### Films with (110) faces that contain palladium: surface energy and mean nearest-neighbour distance

This page collects 15 films with (110) faces that contain palladium together with their surface energy and mean nearest-neighbour distance, which we calculated with EAM using LAMMPS.

| crystal | crystal structure | film | surface energy (J/m²) | mean nearest-neighbour distance (Å) |
|---|---|---|---|---|
| FeCoPd(110) | I4mm | 3.9 Å | 1.825 | 2.4709 |
| Fe2CoPd(110) | P4/mmm | 7.6 Å | 1.738 | 2.4736 |
| CoNiPd(110) | I4mm | 9.2 Å | 1.768 | 2.5022 |
| Co2NiPd(110) | Pmmm | 6.2 Å | 1.711 | 2.5136 |
| CoNi2Pd2(110) | I4mm | 7.4 Å | 1.713 | 2.5301 |
| Ni2PdPt(110) | Pmmm | 6.5 Å | 1.957 | 2.5402 |
| Fe2PdPt(110) | Pmmm | 6.5 Å | 1.999 | 2.5434 |
| FeCoPd2(110) | Pmmm | 4.4 Å | 1.631 | 2.5562 |
| Fe3Pd2Pt(110) | P4/mmm | 7.7 Å | 2.020 | 2.5846 |
| NiAg2Pd(110) | Pmmm | 4.6 Å | 1.148 | 2.5917 |
| NiAu2Pd(110) | P4/mmm | 8.3 Å | 1.319 | 2.6410 |
| Pd3Pt2(110) | Immm | 9.1 Å | 1.832 | 2.6601 |
| PdPt(110) | P4/mmm | 5.8 Å | 1.992 | 2.6718 |
| AuPd(110) | P4/nmm | 4.0 Å | 1.327 | 2.6939 |
| PdPt2(110) | I4/mmm | 9.8 Å | 2.093 | 2.6948 |

Of all the crystals in the table, PdPt2(110) has the highest surface energy at 2.093 J/m², while NiAg2Pd(110) has the lowest at 1.148 J/m². The mean nearest-neighbour distance does not follow the surface energy in any recognisable pattern across this set. For the 6 crystals that contain platinum, the surface energy averages 1.982 J/m², whereas the other crystals come to 1.576 J/m² on average.